## Calculated densities of states near the Fermi level of crystals that contain nitrogen

This table reports calculated densities of states near the Fermi level for 17 crystals that contain nitrogen. The calculations were made with LDA in FLEUR MaX-R8.1. All structures had first been relaxed using PBEsol. Unlike the other columns, the mean atomic mass was not calculated but derived from the formula of each crystal.

```
crystal      structure  DOS within 0.2 eV of the Fermi level (states/eV per atom)  mean atomic mass (u)
TaNbN2            Pmm2                                                       0.07                  75.5
AlRuN2           P-4m2                                                       0.72                  39.0
ScN          rock salt                                                       0.03                  29.5
ZrTiMoN3          I4mm                                                       0.50                  46.2
ZrTiMo2N4         P3m1                                                       0.52                  48.4
Hf2CN            P-6m2                                                       0.22                  95.7
HfTi2N3          P-3m1                                                       0.35                  52.7
Zr3HfN4          Pm-3m                                                       0.32                  63.5
HfMo2N3          P-3m1                                                       0.50                  68.7
MoN              P-62m                                                       0.81                  55.0
HfTi2TaN4        I-4m2                                                       0.41                  63.9
Hf5C2N3         I4/mmm                                                       0.24                  95.8
HfN        zinc blende                                                       0.32                  96.2
AlMoN2           P-3m1                                                       0.28                  37.7
Li2Cd2PN           R3m                                                       0.06                  47.3
Nb4CN3            Cmmm                                                       0.42                  53.2
Nb2MoN3          P-6m2                                                       0.38                  54.0
```

No clear trend links the densities of states near the Fermi level in the table to the mean atomic masses. Of the crystals in the table, 6 contain molybdenum. Their mean density of states near the Fermi level is 0.50 states/eV per atom, compared with 0.29 states/eV per atom for the remaining ones. The density of states near the Fermi level ranges from 0.03 states/eV per atom for ScN to 0.81 states/eV per atom for MoN.